Listed are 13 point defects in crystals that contain titanium and their outward shift of the neighbours and density of states near the Fermi level. The calculations used PBEsol and were carried out in VASP.

```
crystal     crystal structure                                                             defect  mean outward shift of neighbours (Å)  DOS within 0.4 eV of the Fermi level (states/eV per atom)
TiTaAl6                  Cmmm                                Ti-on-Ta antisite, cell of 32 atoms                                 −0.01                                                       0.35
TiNbAl6                  C2/m  Ti-on-Al antisite (next to 8 Al, 3 Nb and 1 Ti), cell of 24 atoms                                 −0.01                                                       0.37
TiAl6W                   Cmmm                                       Ti vacancy, cell of 31 atoms                                 −0.02                                                       0.33
Ti7WN8                  P-3m1                         Ti vacancy (site 1 of 3), cell of 31 atoms                                  0.08                                                       0.50
TiPt3Si4                   Pm                         Pt vacancy (site 1 of 3), cell of 31 atoms                                 −0.09                                                       0.50
HfTiSi4                  Amm2                  Ti-on-Si antisite (site 4 of 4), cell of 30 atoms                                  0.04                                                       0.38
ZrTiN2                   R-3m                                Ti-on-Zr antisite, cell of 32 atoms                                 −0.06                                                       0.38
TiTa2NbC4                 R3m                                       Ti vacancy, cell of 31 atoms                                  0.05                                                       0.30
Hf2Ti2CN3                 R3m                 Ti vacancy (next to 3 C and 3 N), cell of 31 atoms                                  0.08                                                       0.30
TiNbAl2Ru4             P4/mmm                  Ti-on-Al antisite (site 2 of 2), cell of 32 atoms                                 −0.02                                                       0.52
Ti5Te4                   I4/m                        Ti vacancy (12-fold site), cell of 26 atoms                                 −0.03                                                       0.82
Ti2NbWO8                 Cmmm                O vacancy (next to 1 Nb and 2 Ti), cell of 23 atoms                                  0.32                                                       0.52
TiMoN2                   P3m1                          N vacancy (site 2 of 4), cell of 31 atoms                                  0.02                                                       0.57
```

The outward shift of the neighbours ranges from −0.09 Å for the Pt vacancy in TiPt3Si4 to 0.32 Å for the O vacancy in Ti2NbWO8. No clear trend links the outward shifts of the neighbours to the densities of states near the Fermi level in these data. The mean outward shift of the neighbours is 0.13 Å for the 3 crystals that contain tungsten and 0.00 Å for all others.